We calculated the electron affinity, ionisation energy and band gap of 6 films with (10-10) faces with r2SCAN, using GPAW, and collected the results in this table.

```
crystal,crystal structure,film,electron affinity (eV),ionisation energy (eV),band gap (eV)
SiC(10-10),wurtzite,"5.4 Å, H-capped",1.4,5.249,3.880
InAs(10-10),wurtzite,11.2 Å,4.2,5.097,0.871
GaSb(10-10),wurtzite,11.2 Å,4.0,4.702,0.668
AlN(10-10),P6_3/mmc,17.2 Å,2.4,4.694,2.341
SiGe(10-10),P6_3mc,"10.2 Å, H-capped",3.6,4.562,0.970
Ge(10-10),P6_3/mmc,"13.9 Å, H-capped",3.6,4.392,0.838
```

The band gap ranges from 0.668 eV for GaSb(10-10) up to 3.880 eV for SiC(10-10). On the whole, a larger band gap goes along with a smaller electron affinity in this table. InAs(10-10) doesn't follow this tendency: its band gap is larger than that of GaSb(10-10) (0.871 eV against 0.668 eV), yet its electron affinity is larger (4.2 eV against 4.0 eV).